Surface energy and maximum atomic spin moment across films with (001) faces

I ran 6 films with (001) faces through GPAW at the PBE level. The table gives their surface energy and maximum atomic spin moment.

```
crystal	crystal structure	film	surface energy (J/m²)	max. spin moment of an atom (μB)
Co(001)	fcc	14.1 Å	2.5	1.9
Ni(001)	fcc	3.5 Å	2.2	0.8
Fe2CoNi(001)	Cmcm	4.1 Å	2.0	2.9
CoNiPt(001)	P2/m	6.4 Å	1.4	2.0
MnCu5(001)	P2/m	6.3 Å	1.3	3.4
CePtSi2(001)	Cmcm	8.5 Å	1.2	0.6
```

CePtSi2(001) has the lowest surface energy here, 1.2 J/m². At the other end is Co(001), with 2.5 J/m². Sorting by maximum atomic spin moment doesn't put the surface energies in any clear order.